**Young's modulus, density and longitudinal speed of sound across crystals that contain sodium**

The table lists Young's modulus, density and longitudinal speed of sound for 16 crystals that contain sodium, calculated with PBEsol in the unnamed code.

| crystal | structure | Young's modulus (GPa) | density (g/cm³) | longitudinal speed of sound (km/s) |
|---|---|---|---|---|
| Na6CdI8 | Fm-3m | 20.2 | 4.1 | 2.48 |
| Na2Al3AgO6 | C2/c | 182.7 | 4.6 | 7.21 |
| NaLaSn2O6 | P4/mmm | 205.0 | 6.2 | 6.53 |
| BaNa2CdSb2 | Pmc2_1 | 36.0 | 4.9 | 3.14 |
| NaMgAs | P4/nmm | 52.4 | 3.0 | 4.59 |
| KNaGa2Te4 | I422 | 32.5 | 5.0 | 2.82 |
| NaTaO2 | P6_3/mmc | 276.6 | 9.1 | 5.90 |
| NaLaZr2O6 | P4/mmm | 201.2 | 5.3 | 7.13 |
| NaLi3Cu4O4 | Imm2 | 76.2 | 4.1 | 5.05 |
| NaMgF3 | Pnma | 107.6 | 3.1 | 6.49 |
| NaAuO | Cmme | 18.9 | 7.1 | 2.81 |
| NaSbTe2 | R-3m | 44.4 | 5.4 | 3.18 |
| Na3CrF6 | P-31c | 46.6 | 2.9 | 4.70 |
| Na2PbO2 | P2_12_12_1 | 50.3 | 5.7 | 3.16 |
| Na3CrBr6 | P-31c | 17.2 | 3.5 | 2.70 |
| Cs2NaCuO2 | C2/m | 12.3 | 3.6 | 2.19 |

As a rule, the Young's modulus is higher in crystals whose longitudinal speed of sound is higher. The tendency does not hold for Na2Al3AgO6 and NaTaO2. Despite a higher longitudinal speed of sound (7.21 km/s against 5.90 km/s), Na2Al3AgO6 has a lower Young's modulus, 182.7 GPa against 276.6 GPa.